Crystals of space group R3m that contain selenium: calculated maximum zone-centre phonon frequency without LO shift and shear modulus

For each of 11 crystals of space group R3m that contain selenium, the workflow calculated the maximum zone-centre phonon frequency without LO shift and shear modulus with PET-MAD-S 1.6, using UPET. The results are collected in the following table.

| crystal | max. phonon at Γ, no LO shift (cm⁻¹) | shear modulus (GPa) |
|---|---|---|
| GeBi2Te2Se2 | 172.51 | 11.8 |
| CdHgTeSe | 157.37 | 12.3 |
| Hg5Te2Se2S | 245.75 | 12.7 |
| Mg3ZnTe3Se | 304.71 | 15.0 |
| Cd5Te2Se2S | 270.21 | 15.3 |
| Mg2Cd2HgSe5 | 313.34 | 15.4 |
| Zr4Te3SeS4 | 313.37 | 22.4 |
| MgZnSe2 | 302.23 | 22.5 |
| Zn3Cd2Se2S3 | 338.74 | 23.1 |
| Zn5Te2Se2S | 308.33 | 27.9 |
| Ge4SeS7 | 357.19 | 31.6 |

Of the crystals in the table, Ge4SeS7 has the highest maximum zone-centre phonon frequency without LO shift, at 357.19 cm⁻¹, and CdHgTeSe the lowest maximum zone-centre phonon frequency without LO shift, at 157.37 cm⁻¹. As a broad tendency, the crystals with a higher maximum zone-centre phonon frequency without LO shift are also the ones with a higher shear modulus, though not in every case. The tendency does not hold for Mg2Cd2HgSe5 and MgZnSe2. Here the crystal with the higher maximum zone-centre phonon frequency without LO shift is Mg2Cd2HgSe5 (313.34 cm⁻¹ against 302.23 cm⁻¹), but the shear modulus of Mg2Cd2HgSe5 (15.4 GPa) is lower than that of MgZnSe2 (22.5 GPa). For Mg3ZnTe3Se and Zn5Te2Se2S, the maximum zone-centre phonon frequency without LO shift is almost equal, at 304.71 cm⁻¹ and 308.33 cm⁻¹, whereas the shear modulus is clearly different, at 15.0 GPa and 27.9 GPa.